Calculated maximum shift of a host atom and maximum gap near the Fermi level for sulfur vacancies in crystals that contain sulfur

The maximum shift of a host atom and maximum gap near the Fermi level shown here were calculated for 14 sulfur vacancies in crystals that contain sulfur with the unnamed plane-wave code at the r2SCAN level.

| crystal | crystal structure | defect | max. shift of a host atom (Å) | max. gap near the Fermi level (eV) |
|---|---|---|---|---|
| Zn3Hg2S5 | R3m | S vacancy (site 4 of 5), cell of 29 atoms | 1.51 | 0.8 |
| MgIn2S4 | spinel | S vacancy, cell of 27 atoms | 1.20 | 1.6 |
| Zn2CdTe2S | Cm | S vacancy, cell of 35 atoms | 0.88 | 1.5 |
| MgHgS2 | P-4m2 | S vacancy, cell of 31 atoms | 0.76 | 1.9 |
| Zn2SeS | P3m1 | S vacancy (site 2 of 2), cell of 31 atoms | 0.72 | 2.0 |
| Zn7TeSe2S4 | R3m | S vacancy (site 3 of 4), cell of 41 atoms | 0.70 | 0.5 |
| MnS | R-3m | S vacancy, cell of 27 atoms | 0.40 | 1.1 |
| Zn4SeS3 | P-43m | S vacancy, cell of 31 atoms | 0.30 | 2.1 |
| Sn4Pb2Se3S3 | Pm | S vacancy (site 1 of 3), cell of 23 atoms | 0.29 | 0.5 |
| RbInS2 | I4/mcm | S vacancy, cell of 31 atoms | 0.24 | 1.8 |
| FeS2 | Pnnm | S vacancy, cell of 23 atoms | 0.24 | 0.3 |
| NaLuSeS | I4_1md | S vacancy, cell of 31 atoms | 0.20 | 1.7 |
| Pb3SeS2 | C2/m | S vacancy (site 1 of 3), cell of 35 atoms | 0.12 | 0.4 |
| BeS | zinc blende | S vacancy, cell of 53 atoms | 0.10 | 2.4 |

Across these crystals, the maximum gap near the Fermi level varies without a clear dependence on the maximum shift of a host atom.